## Crystals of three elements: calculated elastic constant C12, elastic constant C13 and minimum optical phonon frequency

For 15 crystals of three elements, the elastic constant C12, elastic constant C13 and minimum optical phonon frequency given below were obtained from SevenNet-0 calculations performed with SevenNet 0.13.0.

```
crystal    structure  C12 (GPa)  C13 (GPa)  min. optical phonon at Γ (cm⁻¹)
LiScTe2          R3m         17       14.1                             41.0
Ba4CdO5       I4/mmm         42       32.1                           −162.1
LaZnGa         P-6m2         64       48.1                             28.5
Pd3GeSn2        R-3m         84       82.7                            −55.6
In2CuAu3        P4mm         90       95.2                             33.7
In2Pd3Ge        R-3m        103      102.5                            −55.1
Zr10Al3P3      P-62m        104       69.1                             60.5
NiAgRu2         P4mm        114      193.5                             83.7
Hf3Ge3N8          R3        118      136.2                             75.9
MnFe2Pt         P3m1        135       67.5                             45.2
MnFe2Ni9       P-3m1        144      126.3                            107.8
VAl2Mo5        P-4m2        150      159.4                            134.1
Mn2Ni3Pt3       P4mm        156      143.8                             56.1
Fe2Co3Cu3       P4mm        162      142.8                            107.3
CdCo2Si       P4/mmm        170      123.8                             94.5
```

The minimum optical phonon frequency ranges from −162.1 cm⁻¹ for Ba4CdO5 to 134.1 cm⁻¹ for VAl2Mo5. The data suggest that the minimum optical phonon frequency is generally higher in crystals whose elastic constant C12 is higher. One departure from the trend involves Pd3GeSn2 and LiScTe2: Pd3GeSn2 has the higher elastic constant C12 of the two (84 GPa versus 17 GPa) but the lower minimum optical phonon frequency (−55.6 cm⁻¹ versus 41.0 cm⁻¹). Negative entries in the table of phonon frequencies are to be read as imaginary frequencies, and their presence shows that the structure in question is not stable as given.